VASP 6.6.1 calculations with PBE give the defect formation energy and density of states near the Fermi level of the 9 point defects in crystals that contain oxygen listed here.

```
crystal       crystal structure                                                    defect  defect formation energy (eV)  DOS within 0.4 eV of the Fermi level (states/eV per atom)
NiAgO2                     R-3m                       Ag-on-Ni antisite, cell of 28 atoms                         2.768                                                        0.5
Fe2TeO6                P4_2/mnm                          F interstitial, cell of 37 atoms                         0.889                                                        0.4
Ir2RuWO8                   Cmmm  O vacancy (next to 1 Ir, 1 Ru and 1 W), cell of 23 atoms                         3.373                                                        0.4
BaSrNb2O6                P4/mmm                 O vacancy (4-fold site), cell of 29 atoms                         6.251                                                        0.3
Ba2Hg3Pd7O14               C2/m                         Hg interstitial, cell of 27 atoms                         2.252                                                        0.3
WSiGe2O8                   Immm                        W-on-Ge antisite, cell of 24 atoms                        -0.031                                                        0.3
W2SiGeO8                   Pmmm                 W vacancy (site 2 of 2), cell of 35 atoms                        -0.438                                                        0.2
CaCuO2                   P4/mmm                       Ca-on-Cu antisite, cell of 32 atoms                        -2.719                                                        0.2
Nb2CO                     P-6m2                          O interstitial, cell of 37 atoms                        -0.793                                                        0.1
```

The defect formation energy is highest for the O vacancy in BaSrNb2O6, at 6.251 eV, and lowest for the Ca-on-Cu antisite in CaCuO2, at -2.719 eV. Defect formation energy and density of states near the Fermi level tend to increase together across the table. An exception is the O vacancy in BaSrNb2O6: its defect formation energy is higher than that of the F interstitial in Fe2TeO6 (6.251 eV against 0.889 eV), yet its density of states near the Fermi level is lower (0.3 states/eV per atom against 0.4 states/eV per atom).

The defects are neutral, and their energies refer to atoms exchanged with the pure elements.